A table of change in volume per atom and substitution energy for molybdenum-doped crystals that contain boron

For this exercise we take 6 molybdenum-doped crystals that contain boron and tabulate their change in volume per atom and substitution energy, values that were calculated with MACE-MPA-0 using MACE.

| crystal | crystal structure | defect | change in volume (%) | substitution energy (eV) |
|---|---|---|---|---|
| MnB2 | P6/mmm | Mo-doped, cell of 24 atoms | 4.21 | 0.31 |
| FeB4 | Pnnm | Mo-doped, cell of 40 atoms | 2.99 | 0.62 |
| Fe2CoNiB4 | Pm | Mo-doped, cell of 32 atoms | 2.68 | 0.63 |
| WB4 | Immm | Mo-doped, +1.5% biaxial strain in the (001) plane, cell of 30 atoms | 0.14 | -0.69 |
| NbB2 | P6/mmm | Mo-doped, cell of 24 atoms | -1.16 | 1.44 |
| ZrTaB4 | P6/mmm | Mo-doped, cell of 24 atoms | -1.57 | 2.59 |

If we order the crystals by change in volume per atom, the substitution energy mostly decreases along the list, so a larger change in volume per atom tends to come with a lower substitution energy. A case that runs against it is Mo-doped FeB4, whose change in volume per atom of 2.99 % exceeds the 0.14 % of Mo-doped WB4, while its substitution energy of 0.62 eV is higher than the value for Mo-doped WB4, -0.69 eV. The substitution energy ranges from -0.69 eV for Mo-doped WB4 up to 2.59 eV for Mo-doped ZrTaB4. The defect energies are for neutral defects, with atoms exchanged with the pure elements.